**The effective electron mass, minimum direct gap and electron affinity of sheets that contain oxygen**

Using VASP at the PBE+D3(BJ) level, we calculated the effective electron mass, minimum direct gap and electron affinity of 15 sheets that contain oxygen. The table summarizes the results.

```
crystal	form	electron mass (mₑ)	minimum direct gap (eV)	electron affinity (eV)
MgH2O2	2 layers	0.8	3.36	1.1
Si3As2O9	2 layers	4.8	5.19	1.5
MgCdH4O4	2 layers	0.4	2.53	1.6
CdH2O2	2 layers	0.3	2.02	2.4
ZrHfO4	single layer	1.5	4.65	3.4
TeO2	single layer	0.5	2.60	3.4
Hg3B2O6	2 layers	0.9	3.01	3.6
InClO	2 layers	0.3	2.71	5.1
SI2O6	2 layers	0.4	2.12	5.3
WMoO4	single layer	0.4	1.74	5.4
PtO2	4 layers	0.9	1.92	5.5
ZrMo2O8	single layer	0.7	3.34	5.6
Ti2CO2	3 layers	0.5	0.94	5.8
LiIO4	5 layers	0.7	1.78	6.8
NiO2	single layer	1.0	1.49	6.9
```

The largest minimum direct gap belongs to Si3As2O9 (5.19 eV), the smallest to Ti2CO2 (0.94 eV). In most cases, the electron affinity is smaller where the minimum direct gap is larger. The trend does not hold for ZrMo2O8 and CdH2O2. Although the minimum direct gap of ZrMo2O8 is larger (3.34 eV versus 2.02 eV), its electron affinity, 5.6 eV, is larger than that of CdH2O2, 2.4 eV. Although MgH2O2 and ZrMo2O8 share almost the same minimum direct gap (3.36 eV, 3.34 eV), their electron affinities differ clearly, at 1.1 eV and 5.6 eV.